### Computed minimum optical phonon frequency, longitudinal speed of sound and Young's modulus of crystals of space group Pm

The minimum optical phonon frequency, longitudinal speed of sound and Young's modulus of 11 crystals of space group Pm were determined by PET-MAD-S 1.6 calculations in UPET and are presented below.

```
crystal,min. optical phonon at Γ (cm⁻¹),longitudinal speed of sound (km/s),Young's modulus (GPa)
Si7SnC8,125,10.36,380
NbW2Mo,133,4.74,244
Zn8Te3Se3S2,40,4.26,71
GaAuAsP,35,3.76,54
Pt2WMo,83,4.85,304
Sn2Te2SeS,59,2.53,27
Hf2TaCN2,94,5.56,359
Ba4ClF7,36,3.12,27
Ga2Au2SeS3,61,3.91,85
InCu3Ag2Sn2,41,3.46,52
ScAl2GaN4,158,8.64,229
```

- The highest minimum optical phonon frequency in the table, 158 cm⁻¹, belongs to ScAl2GaN4, and the lowest, 35 cm⁻¹, to GaAuAsP.
- The minimum optical phonon frequency generally follows the longitudinal speed of sound, being higher in crystals whose longitudinal speed of sound is higher.
- One departure from the trend concerns GaAuAsP and Sn2Te2SeS: the longitudinal speed of sound of GaAuAsP is higher (3.76 km/s versus 2.53 km/s), yet its minimum optical phonon frequency (35 cm⁻¹) is lower than that of Sn2Te2SeS (59 cm⁻¹).